# Computed layer spacing, interlayer binding energy and mean nearest-neighbour distance of sheets that contain indium

This table gives computed layer spacing, interlayer binding energy and mean nearest-neighbour distance for 7 sheets that contain indium. The calculations used PET-OMat-S+D3(BJ) as implemented in UPET.

```
crystal                             form  layer spacing (Å)  binding energy of the two layers (J/m²)  mean nearest-neighbour distance (Å)
AlInO3             turned 180°, O over O             8.0038                                    0.216                                1.982
InSbTeSe2           parallel, Te over In             9.6587                                    0.381                                2.845
InTe       turned 180°, Te over a hollow             8.5821                                    0.314                                2.823
InS         turned 180°, S over a hollow             7.9978                                    0.281                                2.537
InSe          parallel, Se over a hollow             8.2985                                    0.301                                2.664
GaInSeS       parallel, Se over a hollow             8.0061                                    0.298                                2.511
GaInS2                parallel, S over S             8.5228                                    0.186                                2.446
```

InSbTeSe2 has the highest interlayer binding energy in the table, at 0.381 J/m². GaInS2 has the lowest, at 0.186 J/m². We observe a positive trend between the mean nearest-neighbour distance and the interlayer binding energy. Exceptions may occur. InS and GaInSeS run against this trend. InS has the larger mean nearest-neighbour distance (2.537 Å against 2.511 Å). Yet its interlayer binding energy is lower (0.281 J/m² against 0.298 J/m²). The 3 crystals that contain selenium have a mean interlayer binding energy of 0.327 J/m². The remaining crystals average 0.249 J/m².